## Minimum direct gaps of crystals of space group Cmmm

Using FLEUR MaX-R8.1 with LDA, the minimum direct gaps were calculated for 8 crystals of space group Cmmm. The table below shows what came out. Before these calculations, the crystal structures had been relaxed with r2SCAN. The mean atomic mass in the table comes from the formula of each crystal, not from the calculations.

```
crystal	mean atomic mass (u)	minimum direct gap (eV)
Si3GeO8	23.7	3.948
Sr2OF2	45.8	2.879
Si3SnO8	27.6	3.426
Sr2Cl2O	52.4	3.621
Sr2Br2O	70.2	3.420
Sr2I2O	89.0	2.446
Bi4TeSO4	106.0	1.055
La4TeSO4	77.9	2.315
```

Of all the crystals in the table, Si3GeO8 has the largest minimum direct gap, at 3.948 eV, and Bi4TeSO4 has the smallest minimum direct gap, at 1.055 eV. As a rule, crystals with a larger minimum direct gap have a lower mean atomic mass, though the rule does not hold in every case. Sr2Cl2O does not follow this pattern. Its minimum direct gap of 3.621 eV is larger than the 2.879 eV of Sr2OF2, yet its mean atomic mass, 52.4 u, is higher than that of Sr2OF2 (45.8 u).